### Gap between filled and empty levels, outward shift of the neighbours and maximum atomic spin moment of point defects in crystals that contain oxygen

The following table gives calculated values of gap between filled and empty levels, outward shift of the neighbours and maximum atomic spin moment for 16 point defects in crystals that contain oxygen. All calculations used PBE and were run in Quantum ESPRESSO.

| crystal | crystal structure | defect | gap between filled and empty levels (eV) | mean outward shift of neighbours (Å) | max. spin moment of an atom (μB) |
|---|---|---|---|---|---|
| CdO | rock salt | Cd vacancy, cell of 31 atoms | 0.00 | 0.18 | 0.15 |
| SrO | rock salt | Sr vacancy, cell of 31 atoms | 0.00 | 0.20 | 0.24 |
| BiVO4 | I4_1/amd | V vacancy, cell of 35 atoms | 0.00 | 0.35 | 0.25 |
| MgZnO2 | Cm | Zn vacancy (site 2 of 3), cell of 35 atoms | 0.00 | 0.25 | 0.28 |
| GaInO3 | R32 | Ga vacancy, cell of 39 atoms | 0.00 | 0.19 | 0.32 |
| YAl3O6 | C2/m | Al vacancy (6-fold site), cell of 29 atoms | 0.00 | 0.23 | 0.36 |
| BaTiO3 | Amm2 | Ti vacancy, cell of 29 atoms | 0.00 | 0.22 | 0.40 |
| AlIn3O6 | R3 | In vacancy (site 2 of 3), cell of 39 atoms | 0.02 | 0.15 | 0.41 |
| La3YO6 | Pm | La vacancy (site 1 of 3), cell of 29 atoms | 0.03 | 0.31 | 0.44 |
| CsAlO2 | Fd-3m | Al vacancy, cell of 31 atoms | 0.05 | 0.25 | 0.53 |
| Si5P6O25 | R-3 | Si vacancy (site 3 of 3), cell of 35 atoms | 0.00 | −0.07 | 0.54 |
| ZrHfO4 | Cmmm | Zr vacancy, cell of 23 atoms | 0.00 | 0.18 | 0.67 |
| VInO4 | P2/c | V vacancy, cell of 23 atoms | 0.00 | 0.30 | 0.73 |
| BiFeO3 | R3c | Fe vacancy, cell of 29 atoms | 0.00 | 0.24 | 3.55 |
| V2Mn2O7 | C2/m | O vacancy (2-fold site), cell of 32 atoms | 0.00 | 0.44 | 3.76 |
| MnGeO3 | R3c | Mn-on-Ge antisite, cell of 40 atoms | 0.00 | 0.14 | 3.94 |

No clear trend connects the outward shift of the neighbours with the gap between filled and empty levels for these crystals.